# Mean nearest-neighbour distance, formation energy and effective electron mass of crystals of space group Cm from calculation

We calculated the mean nearest-neighbour distance, formation energy and effective electron mass of 12 crystals of space group Cm with PBE, using CP2K, and collect the results in the table below.

```
crystal      mean nearest-neighbour distance (Å)  formation energy (eV/atom)  electron mass (mₑ)
Al3In3As2P4                                 2.46                      -0.410               0.102
Ga4In2As3P3                                 2.46                      -0.328               0.031
La3ScO6                                     2.23                      -3.329               0.664
LiPSe2                                      2.37                      -0.499               0.058
Lu2SiGeO7                                   1.79                      -2.833               0.438
Hf2SiGeO8                                   1.76                      -2.692               0.825
Al2Ga6As7P                                  2.46                      -0.400               0.039
Al2SiGeO7                                   1.72                      -2.450               0.447
Al6Ga2As7P                                  2.46                      -0.479               0.102
BaSrTiPbO6                                  2.13                      -2.379               0.375
Sc5GaN6                                     2.09                      -1.601               0.541
HfCd2SiO6                                   1.97                      -2.088               0.306
```

For the majority of entries, a crystal whose mean nearest-neighbour distance is larger than that of another also has a higher formation energy. Comparing La3ScO6 and Al2SiGeO7 shows a deviation from this behaviour, since La3ScO6 combines a larger mean nearest-neighbour distance (2.23 Å against 1.72 Å) with a formation energy that is lower (-3.329 eV/atom against -2.450 eV/atom).